The table below gives the degree of spin polarisation near the Fermi level and formation energy for 7 crystals of space group Pmm2. All values were obtained from rVV10 calculations carried out in the unnamed code.

| crystal | degree of spin polarisation (%) | formation energy (eV/atom) |
|---|---|---|
| MnFePBr | 43.71 | −0.11 |
| TaVCN | 4.13 | −0.61 |
| GaNiS2Br2 | 33.61 | −0.63 |
| TiGaS2Br2 | 65.79 | −1.13 |
| TaFePb2O6 | 53.81 | −1.95 |
| TiCrBr2O2 | 99.74 | −1.97 |
| TiCrCl2O2 | 99.47 | −2.12 |

The highest degree of spin polarisation near the Fermi level in the table belongs to TiCrBr2O2 (99.74 %) and the lowest degree of spin polarisation near the Fermi level to TaVCN (4.13 %). For the majority of entries, a crystal whose formation energy is higher than that of another has a lower degree of spin polarisation near the Fermi level. Comparing MnFePBr and TaVCN shows a deviation from this behaviour, since MnFePBr combines a higher formation energy (−0.11 eV/atom against −0.61 eV/atom) with a degree of spin polarisation near the Fermi level that is higher (43.71 % against 4.13 %).